### Poisson's ratio, elastic constant C44 and elastic constant C11 results for crystals that contain tungsten

This record gives calculated Poisson's ratio, elastic constant C44 and elastic constant C11 for 9 crystals that contain tungsten. The calculations were run in UPET with PET-OMat-S.

```json
[
  {"crystal": "W3Mo5N8", "structure": "P-3m1", "Poisson's ratio": 0.261, "C44 (GPa)": 212, "C11 (GPa)": 606.6},
  {"crystal": "WB", "structure": "I4_1/amd", "Poisson's ratio": 0.280, "C44 (GPa)": 181, "C11 (GPa)": 531.2},
  {"crystal": "ZrHf2W3N6", "structure": "P-6", "Poisson's ratio": 0.277, "C44 (GPa)": 157, "C11 (GPa)": 447.1},
  {"crystal": "TaW2N3", "structure": "R32", "Poisson's ratio": 0.293, "C44 (GPa)": 135, "C11 (GPa)": 604.9},
  {"crystal": "Ti2VMn4W", "structure": "R-3m", "Poisson's ratio": 0.303, "C44 (GPa)": 120, "C11 (GPa)": 326.6},
  {"crystal": "Ta2Nb2WSi5", "structure": "R-3m", "Poisson's ratio": 0.356, "C44 (GPa)": 96, "C11 (GPa)": 217.8},
  {"crystal": "TiAlWMo", "structure": "F-43m", "Poisson's ratio": 0.380, "C44 (GPa)": 95, "C11 (GPa)": 213.6},
  {"crystal": "Ti2TaRu4W", "structure": "P4/mmm", "Poisson's ratio": 0.415, "C44 (GPa)": 82, "C11 (GPa)": 323.3},
  {"crystal": "TiWSiC3", "structure": "P3m1", "Poisson's ratio": 0.362, "C44 (GPa)": 29, "C11 (GPa)": 295.1}
]
```

As a rule, where the elastic constant C44 was higher, the Poisson's ratio was lower. WB and ZrHf2W3N6 went against this trend. WB had the higher elastic constant C44 of the two (181 GPa against 157 GPa), yet its Poisson's ratio was higher: 0.280 against 0.277. Averaged over the 3 crystals that contain nitrogen, the Poisson's ratio was 0.277. For the rest it was 0.349.